Calculated maximum zone-centre phonon frequency without LO shift, density and basal-plane thermal expansion coefficient at 300 K of crystals of space group P6_3/mmc

The table below lists the calculated maximum zone-centre phonon frequency without LO shift, density and basal-plane thermal expansion coefficient at 300 K of 6 crystals of space group P6_3/mmc, obtained with PET-OMAD-S in UPET.

| crystal | max. phonon at Γ, no LO shift (cm⁻¹) | density (g/cm³) | basal-plane thermal expansion coefficient at 300 K (×10⁻⁶/K) |
|---|---|---|---|
| InAgO2 | 639.9 | 7.20 | 10.2 |
| Li3N | 619.2 | 1.72 | 25.6 |
| AlInO3 | 749.1 | 5.76 | 6.4 |
| BaAgAs | 167.1 | 6.59 | 8.6 |
| GaInO3 | 643.2 | 6.67 | 7.4 |
| KLiTe | 336.9 | 3.18 | 27.7 |

At the top of the range stands KLiTe, with a basal-plane thermal expansion coefficient at 300 K of 27.7 ×10⁻⁶/K. At the bottom stands AlInO3, with 6.4 ×10⁻⁶/K. Next, set basal-plane thermal expansion coefficient at 300 K against maximum zone-centre phonon frequency without LO shift. On the whole, the crystals with a larger basal-plane thermal expansion coefficient at 300 K are those with a lower maximum zone-centre phonon frequency without LO shift. Compare Li3N with BaAgAs. With 25.6 ×10⁻⁶/K against 8.6 ×10⁻⁶/K, Li3N has the larger basal-plane thermal expansion coefficient at 300 K, and still its maximum zone-centre phonon frequency without LO shift is higher: 619.2 cm⁻¹ against 167.1 cm⁻¹.